### Calculated values of gap between filled and empty levels and maximum atomic spin moment for point defects in crystals that contain silver

Using SIESTA, we computed the gap between filled and empty levels and maximum atomic spin moment of 10 point defects in crystals that contain silver at the PBEsol level. The results are listed in the table. The crystal structures used in these calculations had been relaxed beforehand with r2SCAN.

| crystal | crystal structure | defect | gap between filled and empty levels (eV) | max. spin moment of an atom (μB) |
|---|---|---|---|---|
| AlAgO2 | R-3m | Ag vacancy, cell of 27 atoms | 0.00 | 0.091 |
| AlAgSiO4 | I-4 | B-doped, cell of 35 atoms | 0.00 | 0.130 |
| Na4AgCl5 | Immm | S-doped, cell of 30 atoms | 0.17 | 0.320 |
| Nb4Ag2O11 | R3c | N-doped, cell of 34 atoms | 0.21 | 0.389 |
| InAgGeSe4 | I-4 | In vacancy, cell of 34 atoms | 0.23 | 0.392 |
| Ag2O3 | Fdd2 | Pd-doped, cell of 30 atoms | 0.02 | 0.398 |
| InAgS2 | I-42d | Pt-doped, cell of 32 atoms | 0.00 | 0.497 |
| VAg3Te4 | P-43m | Cd-doped, cell of 32 atoms | 0.11 | 0.801 |
| TaCr3Ag2S8 | R-3m | Cr vacancy, cell of 27 atoms | 0.00 | 2.997 |
| CrAgSe2 | R3m | Rb-doped, cell of 28 atoms | 0.23 | 3.084 |

The maximum atomic spin moment of the In vacancy in InAgGeSe4 (0.392 μB) is close to that of Pd-doped Ag2O3 (0.398 μB), while the gap between filled and empty levels of the In vacancy in InAgGeSe4 (0.23 eV) departs clearly from that of Pd-doped Ag2O3 (0.02 eV). We find no evident connection between the maximum atomic spin moment and the gap between filled and empty levels for this set of crystals.